### Calculated minimum direct gaps for crystals of space group R3m

The workflow computed minimum direct gaps for 14 crystals of space group R3m. It used LDA as the method and SIESTA 5.4.2 as the program. The results are collected in the following table. Structure relaxation was done in a separate step with PBEsol. Unlike the other values, the mean atomic mass requires no calculation. The formula determines it.

<table>
<tr><th>crystal</th><th>minimum direct gap (eV)</th><th>mean atomic mass (u)</th></tr>
<tr><td>Al2O3</td><td>4.2</td><td>20.4</td></tr>
<tr><td>Ga2O3</td><td>1.9</td><td>37.5</td></tr>
<tr><td>BaSrZr2O6</td><td>3.2</td><td>50.3</td></tr>
<tr><td>AlGa3AsP3</td><td>1.4</td><td>50.5</td></tr>
<tr><td>Al3GaAs3P</td><td>1.2</td><td>50.8</td></tr>
<tr><td>Ga3In2N5</td><td>0.3</td><td>50.9</td></tr>
<tr><td>In2O3</td><td>0.8</td><td>55.5</td></tr>
<tr><td>Mg4Cd3Se3S4</td><td>1.3</td><td>57.1</td></tr>
<tr><td>HfSiC2</td><td>1.2</td><td>57.6</td></tr>
<tr><td>GaAlAs2</td><td>0.8</td><td>61.6</td></tr>
<tr><td>Sn4SeS7</td><td>0.8</td><td>64.9</td></tr>
<tr><td>Al3In2SbAs4</td><td>0.3</td><td>73.2</td></tr>
<tr><td>Zn8TeSe7</td><td>0.4</td><td>75.2</td></tr>
<tr><td>MgCd3Te4</td><td>0.9</td><td>109.0</td></tr>
</table>

The series Al2O3 4.2 eV, Ga2O3 1.9 eV, In2O3 0.8 eV replaces one element by the next one down its group. Each step lowers the minimum direct gap. The mean atomic mass and the minimum direct gap mostly move in opposite directions. Where the mean atomic mass is higher, the minimum direct gap is usually smaller. MgCd3Te4 and Ga3In2N5 are an example of an exception. Although the mean atomic mass of MgCd3Te4 is higher, at 109.0 u against 50.9 u, its minimum direct gap is larger, at 0.9 eV against 0.3 eV.